Density of states near the Fermi level, defect formation energy and outward shift of the neighbours of nitrogen vacancies in crystals that contain nitrogen

The density of states near the Fermi level, defect formation energy and outward shift of the neighbours shown below were computed for 9 nitrogen vacancies in crystals that contain nitrogen using PBEsol in VASP 6.6.1.

```
crystal	crystal structure	defect	DOS within 0.4 eV of the Fermi level (states/eV per atom)	defect formation energy (eV)	mean outward shift of neighbours (Å)
RuMoN2	P6_3/mmc	N vacancy, cell of 31 atoms	0.672	0.148	-0.03
Hf4C3N	Pm-3m	N vacancy, cell of 31 atoms	0.212	4.151	0.08
TaNb4N5	P-6m2	N vacancy (site 3 of 3), cell of 39 atoms	0.241	4.886	0.01
TiMoN2	Pmm2	N vacancy (next to 4 Mo and 2 Ti), cell of 31 atoms	0.301	4.081	0.01
TaNbCN	P3m1	N vacancy (next to 6 Nb), cell of 31 atoms	0.336	1.748	-0.02
ZrHfN2	P4/mmm	N vacancy (next to 4 Hf and 2 Zr), −0.8% biaxial strain in the (001) plane, cell of 31 atoms	0.330	3.602	0.02
TiTa2N3	I4/mmm	N vacancy (next to 5 Ta and 1 Ti), cell of 29 atoms	0.383	1.223	-0.12
Hf4CN3	I4/mmm	N vacancy (site 1 of 2), cell of 31 atoms	0.283	3.973	0.05
W4MoN5	P-6m2	N vacancy (site 2 of 3), cell of 39 atoms	0.463	0.339	-0.03
```

The defect formation energy and the density of states near the Fermi level broadly move in opposite directions: where the defect formation energy is higher, the density of states near the Fermi level is usually lower. Not every pair follows this pattern. Although the N vacancy in TaNb4N5 has a higher defect formation energy than the N vacancy in Hf4C3N, 4.886 eV versus 4.151 eV, its density of states near the Fermi level of 0.241 states/eV per atom is higher than that of the N vacancy in Hf4C3N, which is 0.212 states/eV per atom. The highest defect formation energy in the table belongs to the N vacancy in TaNb4N5 (4.886 eV), and the lowest to the N vacancy in RuMoN2 (0.148 eV). For the 3 entries that contain hafnium, the mean defect formation energy comes to 3.909 eV. The other entries average 2.071 eV.

Each defect is treated as neutral, and its energy is defined relative to the pure elements, with which atoms are exchanged.